We calculate the band gap, minimum optical phonon frequency and maximum zone-centre phonon frequency without LO shift of 10 crystals of space group I4/mmm that contain sulfur with PBEsol, using VASP 6.6.1, and collect the results in the table below.

```
crystal     band gap (eV)  min. optical phonon at Γ (cm⁻¹)  max. phonon at Γ, no LO shift (cm⁻¹)
BeCu2S2               0.0                          −331.96                                   316
InS                   0.0                            64.07                                   270
Ba2HfS4               0.7                            39.63                                   374
Bi2SO2                0.8                            57.33                                   455
Mg3SeS2               2.4                            89.66                                   277
BaS2                  1.1                            45.14                                   501
BaAg2S2               0.9                            47.16                                   266
SnPb4Se2S3            0.0                           −75.86                                   219
Mn2TlS2               0.0                            47.86                                   392
CsS2                  0.0                           100.62                                   595
```

In this table the minimum optical phonon frequency and the band gap show no clear relation. As a rule, PBEsol gives band gaps below the measured ones. In this table, a negative frequency stands for an imaginary one. An imaginary frequency shows that the structure is not stable in this form.